The unnamed code was used with r2SCAN+D3(BJ) for all entries. The table holds density, volume per atom and band gap. It covers 12 crystals of space group R3m that contain carbon.

```
crystal    density (g/cm³)  volume per atom (Å³)  band gap (eV)
TeCO                 3.137                27.458            3.1
Tl4TeSeC2            8.477                25.663            0.0
Lu4TeSeC2            7.775                24.840            0.3
In4TeSeC2            6.144                23.307            0.0
SeCO                 2.569                23.046            4.3
Sc4TeSeC2            3.855                22.097            0.7
HfTiC                9.096                14.505            0.0
HfNbCN              10.831                11.399            0.0
ZrSi4C5              3.850                11.369            0.9
Si4SnC5              4.277                11.303            1.1
Si4GeC5              3.860                10.540            2.1
SiC                  3.254                10.232            2.4
```

The density and the band gap tend to move in opposite directions. A higher density usually comes with a smaller band gap. Not every pair fits. Si4SnC5 has the higher density, 4.277 g/cm³ compared with 3.855 g/cm³ for Sc4TeSeC2. Its band gap, 1.1 eV, is larger than the 0.7 eV of Sc4TeSeC2. Some crystals in this list exist only on paper. Whether the others can all be made is not shown by these calculations.